### Table of effective hole mass, mean nearest-neighbour distance and effective electron mass for crystals that contain tin

Ran 8 crystals that contain tin in CP2K 2026.2 with LDA. The table lists the resulting effective hole mass, mean nearest-neighbour distance and effective electron mass.

| crystal | structure | hole mass (mₑ) | mean nearest-neighbour distance (Å) | electron mass (mₑ) |
|---|---|---|---|---|
| Si14GeSn | P-4m2 | 0.223 | 2.351 | 0.3 |
| ZrSnO3 | P4mm | 0.481 | 2.084 | 0.3 |
| SnO2 | P6_3mc | 0.633 | 2.081 | 0.2 |
| MgSnO2 | Cm | 0.843 | 2.043 | 0.4 |
| Mg2GeSnO4 | Cm | 1.143 | 1.972 | 0.4 |
| SiGe4SnN8 | C2/m | 0.798 | 1.907 | 0.3 |
| GeSn2N4 | I-42d | 1.512 | 1.884 | 0.1 |
| Si2Ge3SnN8 | Pm | 1.210 | 1.773 | 0.4 |

Mean nearest-neighbour distance runs from 1.773 Å for Si2Ge3SnN8 up to 2.351 Å for Si14GeSn. Where the effective hole mass is larger, the mean nearest-neighbour distance is mostly smaller. MgSnO2 and SiGe4SnN8 go against this. Effective hole mass: 0.843 mₑ for MgSnO2, 0.798 mₑ for SiGe4SnN8. Mean nearest-neighbour distance: 2.043 Å for MgSnO2, 1.907 Å for SiGe4SnN8. So MgSnO2 has the larger effective hole mass but the larger mean nearest-neighbour distance.